### Table of minimum direct gap, density and mean nearest-neighbour distance for crystals of two elements

Using VASP with optB86b-vdW, I obtained minimum direct gap, density and mean nearest-neighbour distance for 8 crystals of two elements. These are listed in the table. I derived the mean atomic mass from each formula. It is not a calculated result.

| crystal | minimum direct gap (eV) | mean atomic mass (u) | density (g/cm³) | mean nearest-neighbour distance (Å) |
|---|---|---|---|---|
| WTe2 (P6_3/mmc) | 1.01 | 146.3 | 9.55 | 2.74 |
| WSe2 (P6_3/mmc) | 1.52 | 113.9 | 9.17 | 2.55 |
| PbO (P4/nmm) | 2.15 | 111.6 | 9.19 | 2.34 |
| InSe (P6_3/mmc) | 0.30 | 96.9 | 5.38 | 2.67 |
| CdSe (wurtzite) | 0.48 | 95.7 | 5.48 | 2.66 |
| HfO2 (Pca2_1) | 4.57 | 70.2 | 10.55 | 2.06 |
| LiCl (wurtzite) | 5.98 | 21.2 | 1.73 | 2.36 |
| Be2C (antifluorite) | 4.18 | 10.0 | 2.45 | 1.88 |

The largest value of mean nearest-neighbour distance in this set, 2.74 Å, is that of WTe2. The smallest, 1.88 Å, is that of Be2C. On the whole, a larger mean nearest-neighbour distance goes with a smaller minimum direct gap in this table. This does not hold for LiCl and Be2C. Although LiCl has the larger mean nearest-neighbour distance (2.36 Å against 1.88 Å), its minimum direct gap of 5.98 eV is larger than that of Be2C, 4.18 eV. A pair with similar mean nearest-neighbour distance but distinct minimum direct gap is PbO (2.34 Å, 2.15 eV) and LiCl (2.36 Å, 5.98 eV).